## Calculation of formation energy and mean nearest-neighbour distance for crystals that contain iodine

This table contains 11 crystals that contain iodine. Their formation energy and mean nearest-neighbour distance were computed in UPET with PET-OMat-S. The mean atomic mass in the table is not a result of the calculations but follows from the formula.

| crystal | structure | formation energy (eV/atom) | mean atomic mass (u) | mean nearest-neighbour distance (Å) |
|---|---|---|---|---|
| MnCdPI | P3m1 | −0.0795 | 81 | 2.73 |
| MnNiPI | P3m1 | −0.1148 | 68 | 2.45 |
| Cs2SnPbICl5 | Pmmm | −1.5405 | 90 | 3.07 |
| SrIBr | P4/nmm | −2.0164 | 98 | 3.34 |
| Cu2IN | C2 | 0.3272 | 67 | 2.05 |
| Cs2Au2IBr5 | Fmm2 | −1.0131 | 119 | 2.82 |
| Cs2SnI6 | Fm-3m | −1.0600 | 127 | 3.21 |
| K2PtI3Br | Amm2 | −1.0846 | 105 | 2.84 |
| Pd2Sb2PI | P2_1 | −0.2182 | 102 | 2.61 |
| Pd8PI | P-4 | −0.1806 | 101 | 2.41 |
| LiCuHgI4 | P222 | −0.6427 | 111 | 2.69 |

- A tendency is seen for the mean nearest-neighbour distance to fall as the formation energy rises: a higher formation energy mostly goes with a smaller mean nearest-neighbour distance.
- Against the trend, a higher formation energy is found for MnCdPI than for Pd2Sb2PI (−0.0795 eV/atom and −0.2182 eV/atom), whereas the mean nearest-neighbour distance of MnCdPI is larger: 2.73 Å, compared with 2.61 Å.
- The smallest mean nearest-neighbour distance was calculated for Cu2IN and the largest for SrIBr, with values of 2.05 Å and 3.34 Å respectively.